Here we compare 6 crystals that contain silver. We calculate their formation energy and volume per atom with PBEsol, using VASP. The formula fixes the mean atomic mass, so no calculation enters it.

| crystal | structure | formation energy (eV/atom) | volume per atom (Å³) | mean atomic mass (u) |
|---|---|---|---|---|
| CoAgAsCl | R3m | -0.150 | 16.928 | 69.29 |
| InAg | Pm | -0.010 | 19.994 | 111.34 |
| Rb2InAgCl6 | Fm-3m | -1.395 | 27.351 | 60.63 |
| Ag3Ir3W4Mo2 | Pm | 0.195 | 15.151 | 152.29 |
| CdAgC12 | P6/mmm | 0.224 | 14.360 | 26.03 |
| Ni3Cu7Ag2 | P-4m2 | 0.094 | 11.970 | 69.72 |

Crystals with a larger volume per atom mostly have a lower formation energy. Compare InAg and CoAgAsCl. The volume per atom of InAg is larger, 19.994 Å³ against 16.928 Å³, but its formation energy is higher: -0.010 eV/atom against -0.150 eV/atom. Rb2InAgCl6 has the largest volume per atom in the table, 27.351 Å³, and Ni3Cu7Ag2 has the smallest volume per atom, 11.970 Å³.